For 6 single layers that contain arsenic, the ionisation energy, electron affinity and minimum direct gap given here were calculated with HSE06@PBE, using GPAW. Relaxation of the crystal structures had been carried out beforehand with r2SCAN.

| crystal | ionisation energy (eV) | electron affinity (eV) | minimum direct gap (eV) |
|---|---|---|---|
| Sb2AsPS8 | 6.1 | 4.4 | 2.0 |
| Sb2AsPSe8 | 5.6 | 4.5 | 1.1 |
| GeAsSe | 6.2 | 3.5 | 2.7 |
| PbAsSe | 6.1 | 4.8 | 1.4 |
| As | 5.8 | 3.5 | 2.8 |
| SnAsSe | 6.2 | 3.8 | 2.5 |

The minimum direct gap ranges from 1.1 eV for Sb2AsPSe8 to 2.8 eV for As. The electron affinity and the minimum direct gap tend to move in opposite directions: where the electron affinity is larger, the minimum direct gap is mostly smaller. PbAsSe and Sb2AsPSe8 illustrate that the relation is not strict: PbAsSe has the larger electron affinity of the two (4.8 eV against 4.5 eV), yet the larger minimum direct gap (1.4 eV against 1.1 eV).